Calculated surface energy, electron affinity and ionisation energy of films that contain niobium

Calculations with r2SCAN in the unnamed code were carried out for 13 films that contain niobium, and the resulting surface energy, electron affinity and ionisation energy are collected below.

| crystal | crystal structure | film | surface energy (J/m²) | electron affinity (eV) | ionisation energy (eV) |
|---|---|---|---|---|---|
| Nb3VC2(11-20) | P3m1 | 9.3 Å | 3.114 | 3.3 | 3.31 |
| NbN(110) | I4_1md | 13.4 Å | 2.949 | 2.5 | 2.95 |
| LiNbO2(11-20) | P6_3/mmc | 5.7 Å | 2.358 | 2.6 | 2.78 |
| NbP(110) | I4_1md | 8.2 Å | 2.259 | 3.9 | 4.00 |
| NbRuSb(110) | half-Heusler | 10.9 Å | 1.977 | 4.1 | 4.17 |
| MgNb2S4(001) | Pnnm | 6.7 Å | 1.537 | 4.0 | 4.19 |
| LiNbO3(11-20) | R3c | 7.7 Å | 1.299 | 4.1 | 7.50 |
| NbAlO4(100) | P2_1 | 9.7 Å | 1.295 | 4.8 | 7.80 |
| MgTaNbO6(100) | P-42_1m | 7.1 Å | 1.188 | 5.0 | 8.23 |
| Li2NbBiO6(11-20) | R-3 | 7.9 Å | 1.166 | 5.8 | 7.36 |
| Nb2Cu3O8(001) | P-1 | 17.3 Å | 1.014 | 6.8 | 7.54 |
| NbVO5(010) | Cm | 7.4 Å | 0.516 | 5.0 | 7.31 |
| NbGaO4(010) | Cmmm | 13.4 Å | 0.382 | 5.2 | 7.51 |

The surface energy and the electron affinity tend to move in opposite directions, a higher surface energy usually being accompanied by a smaller electron affinity. One departure from this is found for Li2NbBiO6(11-20) compared with NbVO5(010). The surface energy is higher for Li2NbBiO6(11-20) (1.166 J/m² against 0.516 J/m²), but the electron affinity is larger (5.8 eV against 5.0 eV). A mean surface energy of 1.152 J/m² is obtained for the 8 crystals that contain oxygen, compared with 2.367 J/m² for the rest.